Each row is one of 9 films that contain aluminium. The columns give mean nearest-neighbour distance, band gap and electron affinity. Every value was calculated with r2SCAN, using the unnamed code.

```
crystal	crystal structure	film	mean nearest-neighbour distance (Å)	band gap (eV)	electron affinity (eV)
Y2Sc3AlN6(010)	C2/m	14.6 Å	2.1585	0.81	2.1
AlGa2As3(100)	Imm2	10.0 Å	2.4364	1.11	4.2
AlGa2AsP2(11-20)	P3m1	7.9 Å	2.3477	1.50	4.1
Zn7Al7As2P5S7(11-20)	–	13 Å, As at the surface	2.3042	2.16	3.9
Al3SbAs2(11-20)	P3m1	8.3 Å	2.4693	1.25	4.1
AlInSbAs(11-20)	P3m1	6.5 Å	2.5385	1.05	4.3
YAlO3(11-20)	R-3c	5.3 Å	1.9102	4.63	1.9
Al2SbP(11-20)	P3m1	18.4 Å	2.4339	1.01	3.8
ZnAlInO4(11-20)	R3m	8.2 Å	1.9025	2.26	4.0
```

No crystal here exceeds AlInSbAs(11-20) in electron affinity, at 4.3 eV. None falls below YAlO3(11-20), at 1.9 eV. The electron affinity and the mean nearest-neighbour distance tend to rise together. Crystals with a larger electron affinity mostly have a larger mean nearest-neighbour distance. ZnAlInO4(11-20) and Y2Sc3AlN6(010) form an exception. ZnAlInO4(11-20) has a larger electron affinity (4.0 eV against 2.1 eV). Its mean nearest-neighbour distance is smaller all the same (1.9025 Å against 2.1585 Å). A mean electron affinity of 4.1 eV holds for the 5 crystals that contain arsenic. The remaining ones average 3.0 eV.